## Density and mean nearest-neighbour distance of crystals that contain lead

The entries in the table are the density and mean nearest-neighbour distance of 17 crystals that contain lead, computed with MACE-MPA-0 in MACE 0.3.16. The mean atomic mass in the table is not a result of the calculations but follows directly from the chemical formula.

```
crystal	structure	density (g/cm³)	mean atomic mass (u)	mean nearest-neighbour distance (Å)
RhPb2	I4/mcm	12.526	172.44	2.9419
FePb	P6/mmm	10.756	131.52	2.7646
HfPbO4	P-4m2	10.196	74.95	2.1120
Pb4Bi2O	I4/mmm	9.987	180.39	2.8065
Cu6PbSb	P4/mmm	9.764	88.78	2.7509
HfRuPb2O6	C2/m	9.729	79.00	2.1450
BaHf2PbO6	Pmm2	8.971	79.75	2.2032
SnPbO3	Pnma	8.862	74.78	2.1963
ZrHfPb2O6	R3m	8.640	78.01	2.1330
Zr2HfPb3O9	Pm	8.293	75.10	2.1188
HfPbO3	I4/m	8.152	86.74	2.0242
Pb2TeSe	R-3m	7.867	155.24	3.1706
ScNbPb2O6	Fm-3m	7.736	64.83	2.2017
Hg4PbTe4Se	R3m	6.997	159.89	2.8715
Ba3LaPb2	Immm	6.091	160.88	3.5458
BaAl2SiPb	P3m1	5.120	85.32	2.7431
Si3Ge4Pb	P3m1	5.022	72.75	2.4639
```

The density ranges from 5.022 g/cm³ for Si3Ge4Pb to 12.526 g/cm³ for RhPb2. No clear trend links the density to the mean atomic mass among the entries listed. Among the entries, 3 crystals contain barium. Their density averages 6.727 g/cm³, while the others average 8.895 g/cm³. In density, Pb2TeSe and ScNbPb2O6 hardly differ (7.867 g/cm³ against 7.736 g/cm³). In mean atomic mass, however, they are well apart, at 155.24 u and 64.83 u.